Below are 18 crystals that contain manganese. Their mean nearest-neighbour distances come from calculations with PET-OMat-S in UPET 0.3.1. The column with the mean atomic mass needs no calculation. The formula is enough to find it.

| crystal | mean atomic mass (u) | mean nearest-neighbour distance (Å) |
|---|---|---|
| Na3MnAsCO7 (P2_1/m) | 24.83 | 1.7703 |
| Ta2MnO6 (P4_2/mnm) | 56.98 | 2.0176 |
| ZrMnF6 (Fm-3m) | 32.52 | 2.0400 |
| Ba2MnCrO6 (P-3m1) | 47.76 | 2.1263 |
| MnFeP2 (Cm) | 43.18 | 2.2503 |
| MnFeP2 (Cc) | 43.18 | 2.2504 |
| MnCo2Ni (P4mm) | 57.87 | 2.4665 |
| MnGaNi2 (I4/mmm) | 60.51 | 2.5251 |
| MnNi6Pt (Fm-3m) | 75.27 | 2.5514 |
| Mn2AlW (Heusler) | 80.17 | 2.5577 |
| Mn2CuAuAs2 (P-4m2) | 86.71 | 2.5940 |
| TaMn3Zn4 (Cmmm) | 75.91 | 2.6313 |
| Mn2Sn (P6_3/mmc) | 76.20 | 2.6471 |
| MnCu2Sn (Cmcm) | 75.19 | 2.6511 |
| MnPd (CsCl type) | 80.68 | 2.7034 |
| YbMn2Sb2 (P-3m1) | 105.29 | 2.7665 |
| Mn2Au5 (C2/m) | 156.39 | 2.8112 |
| MnBi (NiAs type) | 131.96 | 2.8617 |

Of all the crystals, MnBi has the largest mean nearest-neighbour distance (2.8617 Å). Na3MnAsCO7 has the smallest mean nearest-neighbour distance (1.7703 Å). Crystals with a higher mean atomic mass mostly have a larger mean nearest-neighbour distance as well. This is a trend, not a strict rule. Compare Mn2AlW with MnCu2Sn. The mean atomic mass is higher for Mn2AlW (80.17 u) than for MnCu2Sn (75.19 u). But the mean nearest-neighbour distance of Mn2AlW (2.5577 Å) is smaller than that of MnCu2Sn (2.6511 Å). The mean atomic mass of Ta2MnO6 (56.98 u) is close to that of MnCo2Ni (57.87 u). The mean nearest-neighbour distance is not close, though. It is 2.0176 Å for Ta2MnO6 and 2.4665 Å for MnCo2Ni.